Crystals that contain antimony: minimum direct gaps

Below are minimum direct gaps for 10 crystals that contain antimony, as obtained from calculations with r2SCAN in GPAW. The column for mean atomic mass is computed from the formula alone.

| crystal | structure | minimum direct gap (eV) | mean atomic mass (u) |
|---|---|---|---|
| IrSb3 | Im-3 | 0.38 | 139 |
| BaSb | P-6m2 | 1.07 | 130 |
| YPdSb | half-Heusler | 1.16 | 106 |
| InAlSb2 | P-4m2 | 0.98 | 96 |
| Sb2SeO2 | I4/mmm | 1.24 | 71 |
| Os2Sb2O7 | Fd-3m | 0.32 | 67 |
| Al2SbAs | P-4m2 | 1.10 | 63 |
| B3Sb2As | I-4m2 | 0.91 | 58 |
| PbSbAsO6 | P312 | 3.09 | 56 |
| Al4SbP3 | Cm | 1.06 | 40 |

Minimum direct gap and mean atomic mass show no consistent connection in these data. Similar minimum direct gap does not imply similar mean atomic mass: BaSb (1.07 eV, 130 u) and Al4SbP3 (1.06 eV, 40 u) are an example. Of all entries, PbSbAsO6 shows the largest minimum direct gap (3.09 eV) and Os2Sb2O7 the smallest (0.32 eV).